Crystals that contain platinum: densities of states near the Fermi level

We calculated the densities of states near the Fermi level of 9 crystals that contain platinum. The method was HSE12s, and the program was the unnamed code. All calculations start from structures that r2SCAN had already relaxed. The mean atomic mass is given for reference. It is obtained from the formula, not from the calculations.

```
crystal	structure	mean atomic mass (u)	DOS within 0.2 eV of the Fermi level (states/eV per atom)
PtSnSb	Pmn2_1	145.18	0.279
YPt6B2	P6/mmm	142.33	0.226
NiPtMo2	Pmm2	111.42	0.517
Ta8Pt	I4/mmm	182.52	0.590
CuPtMo2	Pmm2	112.63	0.441
PtRhMo2	Pmm2	122.47	0.481
CaPt6B2	P6/mmm	136.91	0.224
AgPtMo2	Pmm2	123.71	0.459
SrPt6B2	P6/mmm	142.19	0.202
```

Knowing the density of states near the Fermi level of a crystal in this table does not help predict its mean atomic mass. The density of states near the Fermi level of Ta8Pt is the highest in this set, at 0.590 states/eV per atom. At the other end, SrPt6B2 has a density of states near the Fermi level of 0.202 states/eV per atom.